## Poisson's ratio, transverse speed of sound, density of states near the Fermi level and bulk modulus of crystals that contain platinum

The table lists the Poisson's ratio, transverse speed of sound, density of states near the Fermi level and bulk modulus of 6 crystals that contain platinum, calculated with rev-vdW-DF2 in CP2K.

```
crystal,structure,Poisson's ratio,transverse speed of sound (km/s),DOS within 0.2 eV of the Fermi level (states/eV per atom),bulk modulus (GPa)
PtSi2,Pnnm,0.29,2.923,0.341,150
PtGe2,Pnnm,0.30,2.185,0.389,106
Cu3Pt,Cu3Au type,0.35,2.131,0.432,172
AgPt3,Cu3Au type,0.36,1.958,0.915,218
Ag3Pt,Cu3Au type,0.37,1.729,0.318,131
PtPb,NiAs type,0.35,1.495,0.519,92
```

Of all entries, PtSi2 has the highest transverse speed of sound, at 2.923 km/s, and PtPb the lowest, at 1.495 km/s. On the whole, entries whose Poisson's ratio is higher show a lower transverse speed of sound. Despite a Poisson's ratio of 0.36, higher than the 0.35 of PtPb, AgPt3 has a transverse speed of sound of 1.958 km/s, which is higher than the 1.495 km/s of PtPb.